This table gives calculated density and lattice parameter a for 7 crystals with the Heusler structure that contain tin. The calculations used AM05 and were run in SIESTA 5.4.2. Values of the mean atomic mass come from the chemical formula alone and are not outputs of the calculations.

| crystal | density (g/cm³) | mean atomic mass (u) | a (Å) |
|---|---|---|---|
| CuAu2Sn | 13.7 | 144.05 | 6.5353 |
| HfRu2Sn | 12.8 | 124.83 | 6.3783 |
| CuAg2Sn | 9.7 | 99.50 | 6.4938 |
| CuPd2Sn | 10.8 | 98.77 | 6.2338 |
| FeRu2Sn | 10.7 | 94.17 | 6.1613 |
| Co2CuSn | 9.8 | 75.03 | 5.8721 |
| MnNi2Sn | 9.0 | 72.76 | 5.9810 |

Crystals with a higher mean atomic mass generally have a larger lattice parameter a as well. Against this tendency, the lattice parameter a of HfRu2Sn is smaller than that of CuAg2Sn, 6.3783 Å as opposed to 6.4938 Å, even though HfRu2Sn has the higher mean atomic mass of the two (124.83 u as opposed to 99.50 u). Of the crystals listed, CuAu2Sn has the largest lattice parameter a, at 6.5353 Å, and Co2CuSn has the smallest, at 5.8721 Å.